**Calculated band gap and Young's modulus for crystals that contain indium**

Using VASP 6.6.1 with PBEsol, the band gap and Young's modulus of 10 crystals that contain indium were calculated, and they are listed in the following table. The mean atomic mass in the table is not a calculated result but follows directly from the formula.

| crystal | band gap (eV) | mean atomic mass (u) | Young's modulus (GPa) |
|---|---|---|---|
| BaIn3 (Cu3Au type) | 0.000 | 120 | 57.58 |
| GaInCdTe4 (P222) | 0.588 | 115 | 38.22 |
| GaInTl2Se4 (I-42m) | 0.362 | 114 | 38.49 |
| Ga4In3Sb7 (R3m) | 0.000 | 105 | 61.94 |
| Ga2InSb3 (P3m1) | 0.000 | 103 | 61.07 |
| GaInSbP (R3m) | 0.000 | 84 | 79.47 |
| Ga5InAs6 (P31m) | 0.190 | 76 | 97.66 |
| Na2In2Se3S (Cm) | 1.095 | 68 | 65.74 |
| ScAlInBP4 (Cm) | 0.000 | 40 | 91.35 |
| Na3In2CoO6 (C2/m) | 1.211 | 38 | 156.67 |

- The Young's modulus ranges from 38.22 GPa for GaInCdTe4 to 156.67 GPa for Na3In2CoO6.
- The mean atomic mass and the Young's modulus tend to move in opposite directions: a higher mean atomic mass usually goes with a lower Young's modulus.
- The tendency does not hold for BaIn3 and GaInCdTe4. Although the mean atomic mass of BaIn3 is higher (120 u against 115 u), its Young's modulus is higher (57.58 GPa against 38.22 GPa).
- Taking the 6 crystals that contain gallium separately, their mean Young's modulus is 62.81 GPa, compared with 92.83 GPa for the remaining crystals.